Calculated formation energy and phonon-limited resistivity at 300 K are given for 6 crystals of space group Imma. The calculations used r2SCAN and were run in the unnamed code.

```
crystal  formation energy (eV/atom)  resistivity from phonons at 300 K (μΩ cm)
AlCuW                         -0.12                                       26.2
TiMoN                         -0.91                                       49.3
LaIn2                         -0.67                                       87.8
VMoN                          -0.68                                       39.6
TaAlCu                        -0.32                                       23.0
AlCuMo                        -0.20                                       37.0
```

Crystals with a higher phonon-limited resistivity at 300 K tend to have a lower formation energy, though not in every case. The tendency does not hold for AlCuW compared with TaAlCu. With a higher phonon-limited resistivity at 300 K (26.2 μΩ cm, against 23.0 μΩ cm for TaAlCu), AlCuW has a higher formation energy, -0.12 eV/atom against -0.32 eV/atom. Averaged over the 3 crystals that contain copper, the phonon-limited resistivity at 300 K is 28.7 μΩ cm, against 58.9 μΩ cm for the remaining crystals.